The surface energy, band gap, mean nearest-neighbour distance and work function of selected films with (11-20) faces that contain selenium, as calculated

The data set covers 6 films with (11-20) faces that contain selenium. For each of them the surface energy, band gap, mean nearest-neighbour distance and work function were calculated in GPAW 26.7.0 with LDA, and the results are listed in the table.

```
crystal          crystal structure    film  surface energy (J/m²)  band gap (eV)  mean nearest-neighbour distance (Å)  work function (eV)
TaPbSe2(11-20)               P-6m2  10.2 Å                    1.1            0.0                               2.6265                4.31
CrAgTeSe(11-20)                R3m   3.8 Å                    0.5            0.0                               2.4695                4.81
NaNbSeS(11-20)               P-6m2   5.1 Å                    1.3            0.0                               2.5235                4.19
ScCoTeSe(11-20)               P3m1   7.4 Å                    1.1            0.0                               2.4155                4.56
Pb3SeS2(11-20)               P-3m1   6.3 Å                    0.7            0.0                               2.8555                4.40
Pb2TeSe(11-20)                R-3m   6.6 Å                    0.6            0.0                               2.9814                4.67
```

Among the crystals listed, the largest mean nearest-neighbour distance belongs to Pb2TeSe(11-20) (2.9814 Å) and the smallest mean nearest-neighbour distance to ScCoTeSe(11-20) (2.4155 Å). No clear trend connects the surface energy with the mean nearest-neighbour distance here.